Below are the outward shift of the neighbours, defect formation energy and maximum shift of a host atom of 10 point defects in crystals that contain magnesium. The calculations used SevenNet-0 as implemented in SevenNet 0.13.0.

```
crystal    crystal structure                                                                      defect  mean outward shift of neighbours (Å)  defect formation energy (eV)  max. shift of a host atom (Å)
Mg4ZnO5                 R-3m                                   O vacancy (site 2 of 3), cell of 39 atoms                                  0.02                           7.4                          0.033
MgZnO2                Pmn2_1  Zn-on-Mg antisite, +2% biaxial strain in the (001) plane, cell of 32 atoms                                  0.02                           2.4                          0.037
Mg2SiGeN4                 Pc                                         Si-on-Ge antisite, cell of 32 atoms                                 −0.10                          −2.3                          0.112
MgAl2O4               spinel                                                Al vacancy, cell of 27 atoms                                  0.22                          11.7                          0.265
Mg3HgO4                 Cmmm                                                Hg vacancy, cell of 31 atoms                                  0.03                           0.6                          0.135
Mg3Sn             Cu3Au type                                         Mg-on-Sn antisite, cell of 32 atoms                                 −0.02                           0.8                          0.016
MgZn3F8                 Immm                                   F vacancy (site 2 of 3), cell of 35 atoms                                  0.16                           4.2                          0.211
Mg7Zn                  P-6m2                                         Mg-on-Zn antisite, cell of 48 atoms                                  0.06                           0.0                          0.061
Mg4SiGeO8               P3m1                           Si-on-Mg antisite (site 1 of 2), cell of 28 atoms                                  0.12                           5.1                          0.301
Li7Mg                  P-6m2                                  Li vacancy (site 3 of 3), cell of 47 atoms                                  0.00                           0.5                          0.193
```

Of all entries, the Si-on-Mg antisite in Mg4SiGeO8 has the largest maximum shift of a host atom (0.301 Å) and the Mg-on-Sn antisite in Mg3Sn the smallest maximum shift of a host atom (0.016 Å). The maximum shift of a host atom and the outward shift of the neighbours tend to rise together: a larger maximum shift of a host atom usually comes with a larger outward shift of the neighbours. The tendency does not hold for the Si-on-Ge antisite in Mg2SiGeN4 and the O vacancy in Mg4ZnO5. Although the Si-on-Ge antisite in Mg2SiGeN4 has a larger maximum shift of a host atom (0.112 Å against 0.033 Å), its outward shift of the neighbours of −0.10 Å is smaller than the 0.02 Å of the O vacancy in Mg4ZnO5.

Each defect is neutral, and its energy is taken relative to the pure elements, with which atoms are exchanged.